The table lists lattice parameter a, Grüneisen parameter and effective hole mass for 12 crystals of space group Pm-3m that contain sulfur. All values were calculated with PBEsol in Quantum ESPRESSO 7.5.

| crystal | a (Å) | Grüneisen parameter at 300 K | hole mass (mₑ) |
|---|---|---|---|
| Li8TeS3 | 5.863 | 1.289 | 0.60 |
| BaSr3S4 | 6.079 | 1.480 | 0.53 |
| Ba4SeS3 | 6.400 | 1.493 | 0.50 |
| Li8Te3S | 6.253 | 1.264 | 0.48 |
| Sr4SeS3 | 6.028 | 1.473 | 0.47 |
| Ba4Se3S | 6.508 | 1.499 | 0.46 |
| Ca4SeS3 | 5.693 | 1.490 | 0.44 |
| Sr4Se3S | 6.142 | 1.485 | 0.42 |
| Sr4TeS3 | 6.158 | 1.633 | 0.41 |
| Ca4Se3S | 5.808 | 1.506 | 0.39 |
| Ca4TeS3 | 5.828 | 1.677 | 0.38 |
| SrPb3S4 | 5.912 | 2.293 | 0.12 |

At the top of the effective hole mass range is Li8TeS3, with 0.60 mₑ. At the bottom is SrPb3S4, with 0.12 mₑ. The trend is negative. A larger effective hole mass usually comes with a smaller Grüneisen parameter. The trend fails for BaSr3S4 and Li8Te3S. By effective hole mass, BaSr3S4 is ahead: 0.53 mₑ against 0.48 mₑ. By Grüneisen parameter, the result is larger for BaSr3S4: 1.480 against 1.264. Take Ca4SeS3 0.44 mₑ, Sr4SeS3 0.47 mₑ, Ba4SeS3 0.50 mₑ. Only one element differs, each a row further down the same group. The effective hole mass grows at every step.